Calculated values of maximum atomic spin moment and maximum gap near the Fermi level are tabulated for 9 nitrogen-doped crystals. The method is HSE06 and the program VASP. The crystal structures had previously been relaxed with PBE.

```
crystal    crystal structure                                                               defect  max. spin moment of an atom (μB)  max. gap near the Fermi level (eV)
MgZnO2                  P3m1                                            N-doped, cell of 32 atoms                               0.6                                 2.1
MgZn2CdO4               P3m1                                            N-doped, cell of 32 atoms                               0.5                                 1.1
SrGePbO4          P2_12_12_1                                            N-doped, cell of 28 atoms                               0.6                                 1.7
MgSeO                     R3                                            N-doped, cell of 24 atoms                               0.2                                 1.6
MgZn3O4                 P3m1                                            N-doped, cell of 32 atoms                               0.5                                 1.5
Si4PbC5                  R3m                                            N-doped, cell of 30 atoms                               0.1                                 0.6
Ba2ZnMoO6              Fm-3m                                            N-doped, cell of 40 atoms                               0.5                                 2.0
Sr2CaO3                P-3m1  N-doped, −2.4% biaxial strain in the (0001) plane, cell of 24 atoms                               0.6                                 2.8
Na2TaNbO6                 R3                                            N-doped, cell of 30 atoms                               0.6                                 1.7
```

The maximum gap near the Fermi level ranges from 0.6 eV for N-doped Si4PbC5 to 2.8 eV for N-doped Sr2CaO3. There is a general tendency for the maximum atomic spin moment to increase with the maximum gap near the Fermi level. N-doped MgSeO and N-doped MgZn2CdO4 go against this: N-doped MgSeO has the larger maximum gap near the Fermi level (1.6 eV against 1.1 eV), yet its maximum atomic spin moment is smaller (0.2 μB against 0.5 μB).